## Density and mean nearest-neighbour distance across crystals that contain ruthenium

For 10 crystals that contain ruthenium the density and mean nearest-neighbour distance were computed with PET-MAD-S 1.6+D3(BJ), using UPET, and the results are listed below. The mean atomic mass in the table is not a calculated result. It follows directly from the formula.

```
crystal	density (g/cm³)	mean nearest-neighbour distance (Å)	mean atomic mass (u)
RuSn2 (rutile)	8.03	2.589	112.83
Ru2Si3 (P-4c2)	7.01	2.318	57.28
RuP3 (P-1)	5.32	2.218	48.50
Ru4Ge3Sn (R3)	10.32	2.473	92.61
RuGe (P2_13)	10.17	2.425	86.85
Ru4SiGe3 (R3)	9.75	2.410	81.28
TaRuAs (half-Heusler)	11.50	2.558	118.98
TaRuSb (half-Heusler)	11.72	2.648	134.59
RuO4 (C2/c)	3.61	1.684	33.01
TaRuP (half-Heusler)	10.53	2.522	104.33
```

Looking at the mean nearest-neighbour distance, the range runs from 1.684 Å for RuO4 up to 2.648 Å for TaRuSb. In most cases, a crystal whose mean nearest-neighbour distance is larger also has a mean atomic mass that is higher.

RuSn2 and TaRuAs are a case where the trend breaks. Although RuSn2 has the larger mean nearest-neighbour distance, at 2.589 Å versus 2.558 Å, its mean atomic mass is lower, at 112.83 u versus 118.98 u. The series TaRuP 2.522 Å, TaRuAs 2.558 Å, TaRuSb 2.648 Å changes one element down a group, and the mean nearest-neighbour distance increases each time.